The table below lists volume per atom and band gap for 12 crystals that contain chlorine, all calculated with rev-vdW-DF2 in VASP 6.6.1.

```
crystal,structure,volume per atom (Å³),band gap (eV)
GeICl,Pnma,30.0,2.431
TiPbCl6,R3,27.1,1.992
YbGeAsCl,R3m,25.2,1.064
TaI2Cl2,Immm,29.9,1.012
Co2BrCl5,Amm2,21.9,0.768
Re2Cl5O4,P1,21.8,0.549
Sn4AsClF4,Cm,21.2,0.490
VInP2Cl2,Pm,21.0,0.197
Ca2CuCl2O2,I4/mmm,15.9,0.000
PdCl2,R-3m,20.5,0.000
FeCl2,fluorite,19.3,0.000
CoCl2,C2/m,20.0,0.000
```

There is a tendency for band gap and volume per atom to rise together: where the band gap is larger, the volume per atom is usually larger too. Against the tendency, TiPbCl6 and TaI2Cl2 stand the other way round in volume per atom: TiPbCl6 has the larger band gap (1.992 eV vs. 1.012 eV), but a volume per atom of 27.1 Å³, which is smaller than 29.9 Å³. Of all entries, GeICl shows the largest volume per atom, 30.0 Å³, and Ca2CuCl2O2 the smallest, 15.9 Å³.